Calculated values of the density and mean nearest-neighbour distance are reported for 10 crystals that contain aluminium. UPET was used throughout, with PET-OMAD-S as the method. No calculation is involved in the mean atomic mass, which is fixed by the formula of each compound. Whether all of these crystals can actually be prepared is not shown by calculations of this type, and some of them exist only as theoretical structures.

| crystal | structure | density (g/cm³) | mean nearest-neighbour distance (Å) | mean atomic mass (u) |
|---|---|---|---|---|
| YAlInN3 | Cm | 5.325 | 2.023 | 45 |
| V2AlC | P6_3/mmc | 5.011 | 2.177 | 35 |
| AlCuSe2 | P6_3/mmc | 4.776 | 2.312 | 62 |
| AlGaSbP | R3m | 4.288 | 2.432 | 62 |
| AlBiO4 | I-4 | 4.282 | 1.806 | 50 |
| Sc2AlGa | Cmmm | 4.196 | 2.920 | 47 |
| AlGa2InP4 | P222 | 3.922 | 2.386 | 51 |
| Al2Ga2SbP3 | P3m1 | 3.817 | 2.401 | 51 |
| TiAl4 | R-3m | 3.195 | 2.787 | 31 |
| KAlSiO4 | P6_3 | 2.594 | 1.832 | 23 |

Among the crystals considered, Sc2AlGa has the largest mean nearest-neighbour distance, at 2.920 Å, while the smallest mean nearest-neighbour distance, 1.806 Å, is obtained for AlBiO4. No clear relation between the mean nearest-neighbour distance and the density is apparent in this table. A similar mean nearest-neighbour distance does not imply a similar density, as shown by AlBiO4 (1.806 Å, 4.282 g/cm³) and KAlSiO4 (1.832 Å, 2.594 g/cm³).